The volume per atom and minimum direct gap shown for these 12 crystals that contain selenium come from r2SCAN+rVV10 calculations run in the unnamed code.

<table>
<tr><th>crystal</th><th>volume per atom (Å³)</th><th>minimum direct gap (eV)</th></tr>
<tr><td>PtSnSeS3 (P3m1)</td><td>21.860</td><td>1.65</td></tr>
<tr><td>MgAl2Se4 (R-3m)</td><td>23.956</td><td>1.74</td></tr>
<tr><td>ZrSeS (P3m1)</td><td>24.236</td><td>1.02</td></tr>
<tr><td>BeCdTeSe (P3m1)</td><td>25.229</td><td>1.72</td></tr>
<tr><td>HfSe2 (P6_3/mmc)</td><td>25.306</td><td>1.08</td></tr>
<tr><td>Hf2SnSe6 (P-3m1)</td><td>25.627</td><td>1.37</td></tr>
<tr><td>ZrSnSe4 (P-3m1)</td><td>25.975</td><td>1.27</td></tr>
<tr><td>Sn3TeSe5 (R3)</td><td>27.463</td><td>0.78</td></tr>
<tr><td>PbSe (Cmcm)</td><td>28.406</td><td>1.18</td></tr>
<tr><td>Sb2TeSe2 (R-3m)</td><td>28.886</td><td>0.56</td></tr>
<tr><td>Sn4Te2SeS (Pm)</td><td>29.392</td><td>0.85</td></tr>
<tr><td>Sb2TeSe (P3m1)</td><td>30.111</td><td>0.18</td></tr>
</table>

Sb2TeSe has the largest volume per atom in the table (30.111 Å³). The smallest belongs to PtSnSeS3 (21.860 Å³). A larger volume per atom mostly goes with a smaller minimum direct gap.

Hf2SnSe6 runs against this: its volume per atom is larger than that of ZrSeS (25.627 Å³ against 24.236 Å³), yet its minimum direct gap is larger (1.37 eV against 1.02 eV). Crystals that contain tellurium, 5 in number, average 28.216 Å³ in volume per atom. The remaining ones average 25.052 Å³. For MgAl2Se4 and ZrSeS, the volume per atom is close, at 23.956 Å³ and 24.236 Å³. The minimum direct gap, at 1.74 eV and 1.02 eV, is not.